# Calculated shear modulus and density of crystals of space group Fm-3m

The table lists the shear modulus and density of 7 crystals of space group Fm-3m. All values were calculated with PBEsol in VASP.

| crystal | shear modulus (GPa) | density (g/cm³) |
|---|---|---|
| Ca2ZnWO6 | 51.94 | 5.9 |
| Rb2NbBiO6 | 100.68 | 6.8 |
| Sr6HfO8 | 59.19 | 5.4 |
| Sr6BiSbN2 | 40.61 | 5.3 |
| K3Bi | 6.80 | 3.5 |
| TaNbIr6 | 229.65 | 20.2 |
| CsLiTa2O6 | 121.56 | 7.6 |

Most crystals with a higher density also have a higher shear modulus. The rule is not strict. Compare Ca2ZnWO6 with Sr6HfO8. The density is higher for Ca2ZnWO6 (5.9 g/cm³) than for Sr6HfO8 (5.4 g/cm³). Still, the shear modulus of Ca2ZnWO6 is lower, at 51.94 GPa against 59.19 GPa.